For 6 films that contain titanium I calculated the minimum direct gap, mean nearest-neighbour distance and surface energy with HSE06 in the unnamed plane-wave code. The results are in the table that follows.

| crystal | crystal structure | film | minimum direct gap (eV) | mean nearest-neighbour distance (Å) | surface energy (J/m²) |
|---|---|---|---|---|---|
| MgTiO3(11-20) | R3c | 5.1 Å | 5.05 | 1.844 | 1.278 |
| TiO2(110) | Pbcn | 3.5 Å | 5.02 | 1.776 | 0.663 |
| TiZnO3(10-11) | R-3 | 8.4 Å | 4.60 | 1.849 | 1.115 |
| Sr2TiO4(100) | I4/mmm | 9.7 Å | 3.72 | 2.085 | 1.072 |
| Ti3Pb2O8(110) | C2/m | 16.0 Å | 3.70 | 1.947 | 0.539 |
| BaTiS4(001) | C2/c | 13.9 Å | 2.42 | 2.311 | 0.251 |

No crystal in the table exceeds MgTiO3(11-20) in minimum direct gap (5.05 eV), and none falls below BaTiS4(001) (2.42 eV). In general, a larger minimum direct gap goes with a smaller mean nearest-neighbour distance in this set, with some exceptions. Not every crystal fits. Compared with TiO2(110), MgTiO3(11-20) has a larger minimum direct gap (5.05 eV versus 5.02 eV) but a larger mean nearest-neighbour distance (1.844 Å versus 1.776 Å).